Below are the minimum direct gap and mean nearest-neighbour distance of 11 films that contain sulfur. They were calculated, not measured. The method was LDA, and the program was SIESTA.

```
crystal         crystal structure                    film  minimum direct gap (eV)  mean nearest-neighbour distance (Å)
GaInTeS(100)               Pmn2_1                   8.2 Å                     0.64                                 2.58
CdS(110)              zinc blende                   6.2 Å                     1.89                                 2.46
MgZnSeS(11-20)               P3m1                   8.1 Å                     2.78                                 2.36
CaMgS2(10-10)                R-3m                   4.5 Å                     2.34                                 2.56
Zn2SeS(11-20)                 R3m                   7.9 Å                     2.45                                 2.31
Al2S3(10-10)                 R-3c                   5.2 Å                     2.76                                 2.20
CaPbTeS(11-20)                  –   9 Å, S at the surface                     1.54                                 2.83
Pb2SeS(100)                P4/nmm                   8.6 Å                     1.07                                 2.80
Ge5S4O6(0001)                   –  10 Å, S at the surface                     1.77                                 1.89
Pb2TeS(010)                     –   8 Å, S at the surface                     0.58                                 2.95
CdHgSeS(11-20)                R3m                   8.5 Å                     1.15                                 2.51
```

The largest mean nearest-neighbour distance in the table belongs to Pb2TeS(010), with 2.95 Å. The smallest belongs to Ge5S4O6(0001), with 1.89 Å. Crystals with a larger mean nearest-neighbour distance mostly have a smaller minimum direct gap. Compare MgZnSeS(11-20) with Ge5S4O6(0001). MgZnSeS(11-20) has the larger mean nearest-neighbour distance of the two, 2.36 Å against 1.89 Å. Its minimum direct gap is still larger, 2.78 eV against 1.77 eV. This pair is an exception. The tendency also fails for CaPbTeS(11-20) relative to GaInTeS(100). Here CaPbTeS(11-20) is the crystal with the larger mean nearest-neighbour distance, 2.83 Å as opposed to 2.58 Å. Its minimum direct gap, however, is larger than that of GaInTeS(100), with 1.54 eV as opposed to 0.64 eV. The mean nearest-neighbour distance is almost equal for GaInTeS(100) and CaMgS2(10-10), at 2.58 Å and 2.56 Å. The minimum direct gap is not. It is 0.64 eV for GaInTeS(100) and 2.34 eV for CaMgS2(10-10).